Computed layer spacing, electron affinity and energy above the bulk across sheets that contain bromine

Using VASP with r2SCAN+D3(BJ), we obtained the layer spacing, electron affinity and energy above the bulk of 16 sheets that contain bromine, listed below.

```json
[
  {"crystal": "Zn2PBr", "form": "2 layers", "layer spacing (Å)": 6.8682, "electron affinity (eV)": 3.762, "energy above the bulk (J/m²)": 0.3},
  {"crystal": "MoTe4Br", "form": "2 layers", "layer spacing (Å)": 6.6563, "electron affinity (eV)": 3.965, "energy above the bulk (J/m²)": 0.3},
  {"crystal": "La2GeBr2", "form": "3 layers", "layer spacing (Å)": 9.9392, "electron affinity (eV)": 4.239, "energy above the bulk (J/m²)": 0.2},
  {"crystal": "IrBr3", "form": "2 layers", "layer spacing (Å)": 6.0462, "electron affinity (eV)": 4.036, "energy above the bulk (J/m²)": 0.3},
  {"crystal": "InBr3", "form": "2 layers", "layer spacing (Å)": 6.3831, "electron affinity (eV)": 4.231, "energy above the bulk (J/m²)": 0.2},
  {"crystal": "ZrBrN", "form": "3 layers", "layer spacing (Å)": 8.7220, "electron affinity (eV)": 4.468, "energy above the bulk (J/m²)": 0.2},
  {"crystal": "NbSeSBr2", "form": "2 layers", "layer spacing (Å)": 6.4890, "electron affinity (eV)": 4.372, "energy above the bulk (J/m²)": 0.3},
  {"crystal": "CdGeBr6", "form": "2 layers", "layer spacing (Å)": 6.1604, "electron affinity (eV)": 5.424, "energy above the bulk (J/m²)": 0.2},
  {"crystal": "CdBr2", "form": "5 layers", "layer spacing (Å)": 6.3345, "electron affinity (eV)": 4.031, "energy above the bulk (J/m²)": 0.2},
  {"crystal": "BiBrO", "form": "3 layers", "layer spacing (Å)": 8.2498, "electron affinity (eV)": 4.804, "energy above the bulk (J/m²)": 0.3},
  {"crystal": "NbS2Br2", "form": "2 layers", "layer spacing (Å)": 6.5447, "electron affinity (eV)": 3.992, "energy above the bulk (J/m²)": 0.3},
  {"crystal": "AuBr", "form": "3 layers", "layer spacing (Å)": 6.3228, "electron affinity (eV)": 3.531, "energy above the bulk (J/m²)": 0.3},
  {"crystal": "SbBr3", "form": "3 layers", "layer spacing (Å)": 6.4056, "electron affinity (eV)": 3.911, "energy above the bulk (J/m²)": 0.2},
  {"crystal": "ZrPbBr6", "form": "3 layers", "layer spacing (Å)": 6.3096, "electron affinity (eV)": 4.242, "energy above the bulk (J/m²)": 0.2},
  {"crystal": "Mg4I5Br3", "form": "2 layers", "layer spacing (Å)": 6.7835, "electron affinity (eV)": 2.417, "energy above the bulk (J/m²)": 0.2},
  {"crystal": "BiBr3", "form": "2 layers", "layer spacing (Å)": 6.4647, "electron affinity (eV)": 4.131, "energy above the bulk (J/m²)": 0.2}
]
```

The electron affinity is largest for CdGeBr6 (5.424 eV) and smallest for Mg4I5Br3 (2.417 eV). No clear trend links the energy above the bulk to the electron affinity within this table.